# Maximum zone-centre phonon frequency without LO shift and Debye temperature in a set of crystals of three elements

Here are maximum zone-centre phonon frequency without LO shift and Debye temperature for 8 crystals of three elements. Every value was calculated with MACE-MPA-0, using MACE 0.3.16.

```json
[
  {"crystal": "AlInO3", "structure": "R-3c", "max. phonon at Γ, no LO shift (cm⁻¹)": 667.20, "elastic Debye temperature (K)": 440},
  {"crystal": "TaNbN2", "structure": "Pc", "max. phonon at Γ, no LO shift (cm⁻¹)": 527.55, "elastic Debye temperature (K)": 547},
  {"crystal": "ZrHf3N4", "structure": "C2/m", "max. phonon at Γ, no LO shift (cm⁻¹)": 471.11, "elastic Debye temperature (K)": 479},
  {"crystal": "Ni2PtSi6", "structure": "I4/mmm", "max. phonon at Γ, no LO shift (cm⁻¹)": 319.58, "elastic Debye temperature (K)": 314},
  {"crystal": "LiAuTe", "structure": "Fddd", "max. phonon at Γ, no LO shift (cm⁻¹)": 290.90, "elastic Debye temperature (K)": 114},
  {"crystal": "In2Ni3Au2", "structure": "Cm", "max. phonon at Γ, no LO shift (cm⁻¹)": 199.86, "elastic Debye temperature (K)": 186},
  {"crystal": "Ba3PbS4", "structure": "Pm-3m", "max. phonon at Γ, no LO shift (cm⁻¹)": 170.08, "elastic Debye temperature (K)": 236},
  {"crystal": "Hf2ZnPt", "structure": "P4mm", "max. phonon at Γ, no LO shift (cm⁻¹)": 152.65, "elastic Debye temperature (K)": 242}
]
```

Of all entries, AlInO3 shows the highest maximum zone-centre phonon frequency without LO shift, 667.20 cm⁻¹, and Hf2ZnPt the lowest, 152.65 cm⁻¹. In general, a higher maximum zone-centre phonon frequency without LO shift comes with a higher Debye temperature in this table. Against the tendency, LiAuTe and Hf2ZnPt stand the other way round in Debye temperature: LiAuTe has the higher maximum zone-centre phonon frequency without LO shift (290.90 cm⁻¹ vs. 152.65 cm⁻¹), but a Debye temperature of 114 K, which is lower than 242 K.